## Results for films that contain boron: electron affinity and band gap

The table below lists the electron affinity and band gap of 6 films that contain boron, calculated with PBEsol in VASP. All calculations used structures that had previously been relaxed with r2SCAN.

```
crystal,crystal structure,film,electron affinity (eV),band gap (eV)
Al2B3As5(100),C2,16.5 Å,3.709,0.9
B4PN3(010),Cm,6.8 Å,4.571,1.1
B2PN(11-20),R3m,5.8 Å,4.244,1.1
AlBPN(11-20),P3m1,9.5 Å,3.498,1.6
AlBN2(010),Pmc2_1,20.1 Å,3.134,2.2
NaBF4(001),Cmcm,10.4 Å,1.361,7.9
```

Among the entries, B4PN3(010) has the largest electron affinity, at 4.571 eV, and NaBF4(001) has the smallest electron affinity, at 1.361 eV. Crystals with a larger band gap tend to have a smaller electron affinity, although the relation is not strict. A counterexample is provided by B4PN3(010) and Al2B3As5(100). The former has the larger band gap, 1.1 eV as opposed to 0.9 eV, but the larger electron affinity, 4.571 eV as opposed to 3.709 eV. Averaged over the 3 crystals that contain phosphorus, the electron affinity is 4.104 eV. The average for the other crystals is 2.735 eV.